### Computed product of resistivity and mean free path, phonon-limited resistivity at 300 K and Drude plasma energy for crystals that contain copper

The product of resistivity and mean free path, phonon-limited resistivity at 300 K and Drude plasma energy shown here for 11 crystals that contain copper were not measured but calculated, with PBEsol as implemented in the unnamed plane-wave code. Unlike the other columns, the mean atomic mass was derived from the formula of each crystal rather than calculated.

| crystal | structure | resistivity × mean free path (×10⁻¹⁶ Ω m²) | resistivity from phonons at 300 K (μΩ cm) | Drude plasma energy (eV) | mean atomic mass (u) |
|---|---|---|---|---|---|
| CuPt3 | Cu3Au type | 6.8 | 7.91 | 6.551 | 162 |
| Ta2CuIr | I4/mmm | 8.6 | 23.00 | 5.716 | 154 |
| Cu2AgPt | I-4m2 | 9.4 | 3.38 | 6.575 | 108 |
| TaCu2 | P6/mmm | 14.4 | 11.32 | 4.863 | 103 |
| InCu2 | P4/nmm | 6.9 | 4.85 | 9.286 | 81 |
| NbAlCuAg | P4mm | 14.3 | 10.35 | 4.854 | 73 |
| ScInCu2 | Heusler | 13.0 | 14.24 | 4.931 | 72 |
| LuCu2Si2 | I4/mmm | 17.0 | 9.47 | 4.860 | 72 |
| ZnCu | NiAs type | 7.1 | 3.73 | 9.072 | 64 |
| Al3Cu2 | P-3m1 | 13.1 | 7.39 | 6.134 | 42 |
| Al2Cu | antifluorite | 9.1 | 3.84 | 8.050 | 39 |

In most cases, a higher Drude plasma energy was accompanied by a lower phonon-limited resistivity at 300 K. An exception to this tendency was Ta2CuIr: its Drude plasma energy was higher than that of NbAlCuAg (5.716 eV against 4.854 eV), yet its phonon-limited resistivity at 300 K was higher (23.00 μΩ cm against 10.35 μΩ cm). InCu2 and Cu2AgPt also departed from the tendency: the Drude plasma energy of InCu2 was higher (9.286 eV compared with 6.575 eV), but its phonon-limited resistivity at 300 K (4.85 μΩ cm) was higher than the phonon-limited resistivity at 300 K of Cu2AgPt (3.38 μΩ cm).